**Crystals of space group Pm compared by lattice parameter a and transverse speed of sound**

We calculated the lattice parameter a and transverse speed of sound of 12 crystals of space group Pm with Stillinger-Weber, using LAMMPS 22 Jul 2025, and collected the results in the table below. We list the mean atomic mass for reference. It is taken from the formula rather than computed.

| crystal | a (Å) | mean atomic mass (u) | transverse speed of sound (km/s) |
|---|---|---|---|
| Zn5CdHg2Te8 | 7.6316 | 116.3 | 1.739 |
| Zn3Cd3Te4Se2 | 7.5024 | 100.1 | 2.077 |
| Zn3Cd3Te4S2 | 7.4110 | 92.3 | 2.190 |
| ZnCd2HgTe4 | 7.3668 | 125.1 | 1.709 |
| Zn7CdTe4Se2S2 | 7.1792 | 81.4 | 2.458 |
| Zn5CdHg2Se8 | 7.1136 | 92.0 | 2.069 |
| Zn8Te3Se2S3 | 7.0655 | 72.5 | 2.601 |
| Hg4TeSeS2 | 6.9901 | 134.1 | 1.542 |
| Zn8Cd2TeSe4S5 | 6.9646 | 67.6 | 2.623 |
| Cd2Hg2Se3S | 6.9564 | 111.9 | 1.966 |
| Zn5CdHg2S8 | 6.7988 | 68.6 | 2.423 |
| Zn5Cd2HgS8 | 6.7869 | 63.0 | 2.624 |

The transverse speed of sound is highest for Zn5Cd2HgS8 (2.624 km/s) and lowest for Hg4TeSeS2 (1.542 km/s). Broadly speaking, the crystals whose mean atomic mass is higher are the ones whose transverse speed of sound is lower. The trend does not hold for Zn3Cd3Te4Se2 and Zn5CdHg2Se8. The mean atomic mass is 100.1 u for Zn3Cd3Te4Se2 and 92.0 u for Zn5CdHg2Se8, while the transverse speed of sound is 2.077 km/s for Zn3Cd3Te4Se2, which is higher than the 2.069 km/s of Zn5CdHg2Se8. Going down the group in the series Zn5CdHg2S8 2.423 km/s, Zn5CdHg2Se8 2.069 km/s, Zn5CdHg2Te8 1.739 km/s, the transverse speed of sound decreases at every step.